Here we look at 14 films with (0001) faces. Their work function and mean nearest-neighbour distance were calculated with PBE in CP2K 2026.2 and are given in the table.

| crystal | crystal structure | film | work function (eV) | mean nearest-neighbour distance (Å) |
|---|---|---|---|---|
| Ca2La(0001) | – | 9 Å, Ca at the surface | 2.7 | 3.787 |
| La(0001) | – | 9 Å, La at the surface | 3.1 | 3.766 |
| LaSc2(0001) | – | 9 Å, Sc at the surface | 3.1 | 3.443 |
| InBi(0001) | – | 8 Å, In at the surface | 3.7 | 3.187 |
| NbSi2(0001) | P6_422 | 13.2 Å | 4.2 | 2.586 |
| SnBi(0001) | – | 8 Å, Sn at the surface | 4.3 | 3.011 |
| Te(0001) | P3_121 | 10.0 Å | 4.4 | 2.831 |
| TaSiAs(0001) | – | 9 Å, As at the surface | 4.4 | 2.602 |
| TaSiGe(0001) | P3_212 | 4.4 Å | 4.4 | 2.547 |
| Cu6RhSn(0001) | – | 8 Å, Rh at the surface | 4.9 | 2.615 |
| NbCo3(0001) | P6_3/mmc | 8.3 Å | 4.9 | 2.485 |
| AlCo2Si2(0001) | P-3m1 | 4.6 Å | 5.2 | 2.346 |
| NiSi2(0001) | CdI2 type | 5.3 Å | 5.2 | 2.451 |
| Ge3F(0001) | – | 10 Å, H-capped, F at the surface | 7.1 | 2.122 |

The largest mean nearest-neighbour distance belongs to Ca2La(0001) (3.787 Å). The smallest mean nearest-neighbour distance belongs to Ge3F(0001) (2.122 Å). As a rule of thumb for this table, the work function is smaller in crystals whose mean nearest-neighbour distance is larger. Te(0001) and NbSi2(0001) go against this. Although Te(0001) has the larger mean nearest-neighbour distance of the two, 2.831 Å against 2.586 Å, its work function is larger, 4.4 eV against 4.2 eV. Likewise, Cu6RhSn(0001) has a larger mean nearest-neighbour distance than TaSiGe(0001) (2.615 Å and 2.547 Å, respectively), while its work function is larger (4.9 eV against 4.4 eV).